Crystals of space group Cmcm: formation energy, refractive index and lattice parameter c

Below are the formation energy, refractive index and lattice parameter c of 8 crystals of space group Cmcm. The calculations used PBEsol as implemented in Quantum ESPRESSO.

| crystal | formation energy (eV/atom) | long-wavelength refractive index | c (Å) |
|---|---|---|---|
| CaSO4 | -2.329 | 1.7 | 7.01 |
| CsCuO2 | -1.067 | 2.0 | 5.44 |
| NaBF4 | -2.964 | 1.3 | 6.85 |
| CsAg2I3 | -0.830 | 2.1 | 5.85 |
| NaIO2F2 | -1.526 | 1.7 | 7.13 |
| CsAu2Br3 | -0.662 | 2.2 | 5.54 |
| MgGeO3 | -2.118 | 2.0 | 6.95 |
| BiCN2F | -0.523 | 2.6 | 7.36 |

The formation energy and the refractive index tend to rise together: a higher formation energy usually comes with a higher refractive index. NaIO2F2 and MgGeO3 go against this tendency. NaIO2F2 has the higher formation energy (-1.526 eV/atom against -2.118 eV/atom), yet its refractive index is lower: 1.7 against 2.0. BiCN2F has the highest refractive index in the table, 2.6, and NaBF4 has the lowest refractive index, 1.3.